### Electron affinity, ionisation energy and mean nearest-neighbour distance for a set of single layers that contain tellurium

Each row holds one of 6 single layers that contain tellurium, together with its electron affinity, ionisation energy and mean nearest-neighbour distance. The values come from RPBE calculations run in GPAW.

| crystal | electron affinity (eV) | ionisation energy (eV) | mean nearest-neighbour distance (Å) |
|---|---|---|---|
| InTe | 4.121 | 5.332 | 2.88 |
| VTe2 | 4.670 | 5.057 | 2.74 |
| MoTe2 | 3.781 | 4.799 | 2.75 |
| HfTeSe | 4.609 | 4.737 | 2.78 |
| WTeSe | 3.585 | 4.729 | 2.63 |
| WTe2 | 3.595 | 4.602 | 2.75 |

Sorting by electron affinity brings out a trend: the ionisation energy is mostly higher where the electron affinity is larger, even if not in every case. Against this tendency, VTe2 has a larger electron affinity than InTe (4.670 eV against 4.121 eV) but a lower ionisation energy (5.057 eV against 5.332 eV).